Surface energy and mean nearest-neighbour distance of films that contain zirconium

Listed below are surface energy and mean nearest-neighbour distance of 17 films that contain zirconium. Every value was calculated with SevenNet-l3i5 using SevenNet.

```
crystal          crystal structure    film  surface energy (J/m²)  mean nearest-neighbour distance (Å)
ZrTiO4(100)                   C2/m   6.1 Å                  0.489                                1.909
Zr3O2(10-11)                  R-3c  13.8 Å                  0.656                                2.226
Zr3C2(0001)                   R-3c   8.0 Å                  0.742                                2.265
Zr3Te2S(10-10)                 R32   3.7 Å                  0.746                                2.686
ZrSiGe2O8(010)                Cmmm   9.6 Å                  0.833                                1.844
ScZrTaO6(100)               P4_2nm   7.2 Å                  1.074                                1.976
ZrTa(010)                     Cmmm   7.2 Å                  1.077                                2.882
ZrCo6Ge6(10-11)             P6/mmm  11.5 Å                  1.276                                2.417
Zr2HfCN2(010)                 Imm2   4.6 Å                  1.326                                2.191
Zr2InC(10-10)             P6_3/mmc  14.4 Å                  1.475                                2.492
ZrTiSi2(100)                Pmn2_1   7.5 Å                  1.814                                2.545
ZrRu(110)                CsCl type  11.4 Å                  1.859                                2.784
ZrO2(010)                   P2_1/c   7.9 Å                  2.000                                2.043
ZrCo2Si2(100)               I4/mmm   7.4 Å                  2.147                                2.330
ZrTiN2(010)                   C2/m  14.0 Å                  2.156                                2.126
ZrHfN2(11-20)                P-6m2   4.8 Å                  2.193                                2.137
ZrVWC2(11-20)                  R3m   9.3 Å                  3.123                                2.065
```

Comparing the surface energy with the mean nearest-neighbour distance row by row gives no clear pattern. Of the crystals in the table, ZrTa(010) has the largest mean nearest-neighbour distance, 2.882 Å, and ZrSiGe2O8(010) the smallest mean nearest-neighbour distance, 1.844 Å. ScZrTaO6(100) and ZrTa(010) have nearly the same surface energy, 1.074 J/m² and 1.077 J/m², yet clearly different values of mean nearest-neighbour distance: 1.976 Å and 2.882 Å.